### Summary of elastic constant C44 and Young's modulus for crystals of space group R-3 that contain tin

The table below gives the calculated elastic constant C44 and Young's modulus of 6 crystals of space group R-3 that contain tin, obtained with PBEsol in the unnamed code.

| crystal | C44 (GPa) | Young's modulus (GPa) |
|---|---|---|
| MgSnSe3 | 17.75 | 56.69 |
| Sn | 20.18 | 48.48 |
| ZnSnO3 | 27.60 | 122.20 |
| La2SnPbO6 | 33.79 | 107.46 |
| SnPb3O6 | 51.20 | 130.04 |
| MgSnO3 | 70.84 | 199.37 |

Crystals with a higher Young's modulus tend to have a higher elastic constant C44 as well. The tendency does not hold for MgSnSe3 against Sn: the Young's modulus is higher for MgSnSe3 (56.69 GPa against 48.48 GPa), whereas its elastic constant C44 is lower (17.75 GPa against 20.18 GPa). MgSnO3 has the highest elastic constant C44 in the table (70.84 GPa), and MgSnSe3 the lowest elastic constant C44 (17.75 GPa).